Mean nearest-neighbour distance, formation energy and Fermi velocity for a set of crystals of space group R-3m

For 9 crystals of space group R-3m, the table gives mean nearest-neighbour distance, formation energy and Fermi velocity as calculated with WC in GPAW.

```
crystal  mean nearest-neighbour distance (Å)  formation energy (eV/atom)  mean Fermi velocity (×10⁵ m/s)
NbW                                   2.7489                        0.36                            6.01
TaNb                                  2.8266                        0.30                            5.18
NbMo                                  2.7152                        0.26                            5.83
CrFe3                                 2.4244                        0.06                            3.03
AuSn                                  2.8349                       -0.17                           13.41
AlCo                                  2.4745                       -0.25                            3.28
Ni2SeS                                2.3470                       -0.26                            4.96
YHg                                   3.1030                       -0.44                            4.97
Zn2SeS                                2.5543                       -0.48                            4.06
```

Crystals with a higher Fermi velocity mostly have a larger mean nearest-neighbour distance as well. One exception is NbW. Its Fermi velocity is higher than that of YHg, 6.01 ×10⁵ m/s against 4.97 ×10⁵ m/s, but its mean nearest-neighbour distance is smaller, 2.7489 Å against 3.1030 Å. The tendency also fails for Ni2SeS and AlCo: with 4.96 ×10⁵ m/s against 3.28 ×10⁵ m/s, Ni2SeS has a higher Fermi velocity, while its mean nearest-neighbour distance of 2.3470 Å is smaller than AlCo's 2.4745 Å. The highest Fermi velocity in the table belongs to AuSn, 13.41 ×10⁵ m/s, the lowest to CrFe3, 3.03 ×10⁵ m/s.